Calculations with r2SCAN in VASP gave the substitution energy, change in volume per atom and maximum gap near the Fermi level of 7 nitrogen-doped crystals that contain sulfur shown in the table.

| crystal | crystal structure | defect | substitution energy (eV) | change in volume (%) | max. gap near the Fermi level (eV) |
|---|---|---|---|---|---|
| MgSn2Se2S | P-3m1 | N-doped, cell of 24 atoms | 2.42 | -1.3 | 0.3 |
| KS | P-62m | N-doped, cell of 36 atoms | 3.56 | -1.5 | 1.0 |
| Sn2SeS3 | Imm2 | N-doped, cell of 24 atoms | 2.70 | -1.6 | 0.9 |
| Zn3Al2S6 | R3 | N-doped, cell of 33 atoms | 2.81 | -1.7 | 1.8 |
| RuS2 | Pa-3 | N-doped, cell of 24 atoms | 3.26 | -2.2 | 0.9 |
| ZnS | wurtzite | N-doped, cell of 36 atoms | 3.45 | -2.8 | 2.6 |
| ZnGaPS | R3m | N-doped, cell of 28 atoms | 2.73 | -3.5 | 2.1 |

Change in volume per atom: maximum -1.3 % for N-doped MgSn2Se2S, minimum -3.5 % for N-doped ZnGaPS. Crystals with a larger change in volume per atom tend to have a smaller maximum gap near the Fermi level. The tendency does not hold for N-doped KS compared with N-doped RuS2. Although N-doped KS has the larger change in volume per atom (-1.5 %, against -2.2 % for N-doped RuS2), its maximum gap near the Fermi level of 1.0 eV is larger than the 0.9 eV of N-doped RuS2. The 3 crystals that contain zinc have a mean change in volume per atom of -2.7 %. For the others, the mean is -1.7 %. The defect energies assume neutral defects and exchange of atoms with the pure elements.